**How crystals that contain bromine differ in density and volume per atom**

Calculations with PBE in VASP 6.6.1 give the density and volume per atom of 11 crystals that contain bromine, collected in the table below. Mean atomic mass comes straight from the formula rather than from the calculations.

| crystal | density (g/cm³) | volume per atom (Å³) | mean atomic mass (u) |
|---|---|---|---|
| Cs4Br (Pm-3m) | 2.4 | 86.3 | 122 |
| Rb2HgBr3 (P6/mmm) | 3.3 | 51.0 | 102 |
| NaTiBr3 (cubic perovskite) | 3.5 | 29.8 | 62 |
| AgSiBr6 (Fm-3m) | 3.5 | 36.3 | 77 |
| CdBr3 (P-6m2) | 3.6 | 40.1 | 88 |
| LiGeBr2 (P-3m1) | 3.9 | 25.6 | 60 |
| CsPbBr3 (cubic perovskite) | 4.4 | 43.5 | 116 |
| SrBr3 (Fm-3m) | 4.5 | 30.0 | 82 |
| CdBr (CsCl type) | 6.0 | 26.8 | 96 |
| Hf4Br (Pm-3m) | 9.1 | 29.0 | 159 |
| Ta3Br (Cu3Au type) | 13.8 | 18.8 | 156 |

As a rule, the volume per atom falls as the density rises in this table. The tendency has exceptions, among them CsPbBr3 and NaTiBr3. Although the density of CsPbBr3 is higher, at 4.4 g/cm³ against 3.5 g/cm³, its volume per atom is larger: 43.5 Å³ against 29.8 Å³. Although CsPbBr3 has the larger volume per atom, it is the denser of the two, because its atoms are heavier on average: 116 u against 62 u for NaTiBr3. Looking at volume per atom alone, Cs4Br leads with 86.3 Å³, and Ta3Br trails with 18.8 Å³.